For 8 crystals of space group Pmmm, the maximum atomic spin moment, degree of spin polarisation near the Fermi level and density of states near the Fermi level were computed with VASP 6.6.1 using r2SCAN. The values are collected in the table below. The structures used here are those obtained from a preceding relaxation with PBEsol. The column for mean atomic mass stands apart from the others, being derived from the formula rather than calculated.

\begin{tabular}{lrrrr}
\hline
crystal & max. spin moment of an atom (μB) & mean atomic mass (u) & degree of spin polarisation (\%) & DOS within 0.2 eV of the Fermi level (states/eV per atom) \\
\hline
Fe2Ni3Pt3 & 3.352 & 109.13 & 55.72 & 0.581 \\
CoAgPtRu & 2.236 & 115.74 & 56.72 & 0.732 \\
MnFeCo5Pt & 3.434 & 75.07 & 52.56 & 0.585 \\
MnFeNi & 2.899 & 56.49 & 3.51 & 0.993 \\
ErHfC4 & 2.703 & 65.63 & 56.19 & 0.442 \\
MnFeCoNi5 & 3.482 & 57.90 & 36.09 & 0.450 \\
CoCuPdPt & 2.246 & 105.99 & 53.61 & 0.617 \\
Fe3Ni4Pt & 3.133 & 74.67 & 55.64 & 0.655 \\
\hline
\end{tabular}

Broadly speaking, mean atomic mass and degree of spin polarisation near the Fermi level move together: the crystals whose mean atomic mass is higher mostly show a higher degree of spin polarisation near the Fermi level. Counter to this trend, the mean atomic mass of CoCuPdPt (105.99 u) is higher than that of ErHfC4 (65.63 u), and yet the degree of spin polarisation near the Fermi level of CoCuPdPt (53.61 %) is lower than that of ErHfC4 (56.19 %). No crystal in the table exceeds CoAgPtRu in degree of spin polarisation near the Fermi level (56.72 %), and none falls below MnFeNi (3.51 %).